### Crystals that contain antimony and their calculated band gap and Poisson's ratio

GPAW calculations at the PBE level were carried out for 9 crystals that contain antimony, and the resulting band gap and Poisson's ratio are tabulated below. Mean atomic masses are obtained from the formulas alone and were not calculated.

```
crystal,band gap (eV),mean atomic mass (u),Poisson's ratio
Al2GaInSb2As2 (Pm),0.0,78.98,0.26
BaCd2Sb2 (P-3m1),0.0,121.13,0.29
In3Sb2P (I-4m2),0.0,103.16,0.28
Al2SbAs (P3m1),0.3,62.66,0.26
InAlSb2 (P-4m2),0.3,96.33,0.27
KSbS2 (R-3m),1.0,56.24,0.25
Sr4Sb2O (I4/mmm),1.0,87.14,0.22
ScSb (P6_3/mmc),0.0,83.36,0.39
Al2GaInSb4 (I-42m),0.4,90.69,0.26
```

Where the band gap is larger, the Poisson's ratio is, as a rule, lower. This tendency is not followed by InAlSb2 and Al2GaInSb2As2. Although InAlSb2 has the larger band gap (0.3 eV against 0.0 eV), its Poisson's ratio is higher (0.27 against 0.26). The highest Poisson's ratio in the table is found for ScSb (0.39), the lowest for Sr4Sb2O (0.22). With PBE, band gaps are usually obtained smaller than those measured.